For 9 crystals of three elements, the densities of states near the Fermi level were calculated with TPSS, using VASP 6.6.1. The results are given in the table below. The structures entering these calculations were taken from an earlier relaxation with r2SCAN. The mean atomic mass is not a result of the calculations, but follows directly from the formula.

| crystal | mean atomic mass (u) | DOS within 0.2 eV of the Fermi level (states/eV per atom) |
|---|---|---|
| LuB2C2 (P4/mbm) | 44 | 0.158 |
| Ni4SiGe3 (Pm) | 60 | 0.307 |
| In5P3N2 (R3m) | 70 | 0.089 |
| Hf3TiN4 (Cmmm) | 80 | 0.354 |
| Zr2TeC (P6_3/mmc) | 81 | 0.242 |
| TaNbP2 (R-3m) | 84 | 0.734 |
| ZrHf3N4 (Imm2) | 85 | 0.246 |
| TaCu6W (P4/mmm) | 93 | 0.566 |
| LaPtGe (I4_1md) | 136 | 0.631 |

The mean atomic mass broadly follows the density of states near the Fermi level: where the density of states near the Fermi level is higher, the mean atomic mass is mostly higher too. One exception concerns Ni4SiGe3 and Zr2TeC. The density of states near the Fermi level is higher for Ni4SiGe3 (0.307 states/eV per atom) than for Zr2TeC (0.242 states/eV per atom), while the mean atomic mass of Ni4SiGe3, at 60 u, is lower than that of Zr2TeC, at 81 u. For the 3 crystals that contain nitrogen, the density of states near the Fermi level averages 0.230 states/eV per atom. The other crystals average 0.440 states/eV per atom.